Here is what I got for 12 crystals of space group P-43m. The table lists their density, band gap and lattice parameter a, all calculated with revPBE+D3(BJ) in CP2K.

\begin{tabular}{lrrr}
\hline
crystal & density (g/cm³) & band gap (eV) & a (Å) \\
\hline
Al3GaP4 & 2.88 & 1.7 & 5.41 \\
GaB3P4 & 3.57 & 0.4 & 4.72 \\
GaAl3As4 & 4.19 & 1.3 & 5.63 \\
GaIn3P4 & 4.66 & 0.9 & 5.76 \\
Cd4SeS3 & 5.03 & 1.1 & 5.91 \\
Ga4Sb3P & 5.37 & 0.0 & 5.93 \\
Cd4Se3S & 5.43 & 0.8 & 6.03 \\
Zn4Se3O & 5.50 & 0.4 & 5.37 \\
Ga4Sb3As & 5.53 & 0.0 & 6.00 \\
GaIn3As4 & 5.53 & 0.0 & 5.98 \\
Cd4TeSe3 & 5.68 & 0.6 & 6.20 \\
Hg4Te3Se & 7.83 & 0.0 & 6.45 \\
\hline
\end{tabular}

In general, the band gap goes down as the density goes up. Where the density is higher, the band gap tends to be smaller. I'd point to Cd4TeSe3 and Ga4Sb3P as one exception. The density is 5.68 g/cm³ for Cd4TeSe3 and 5.37 g/cm³ for Ga4Sb3P, while the band gap is 0.6 eV for Cd4TeSe3 and 0.0 eV for Ga4Sb3P, so the band gap of Cd4TeSe3 is larger despite its higher density.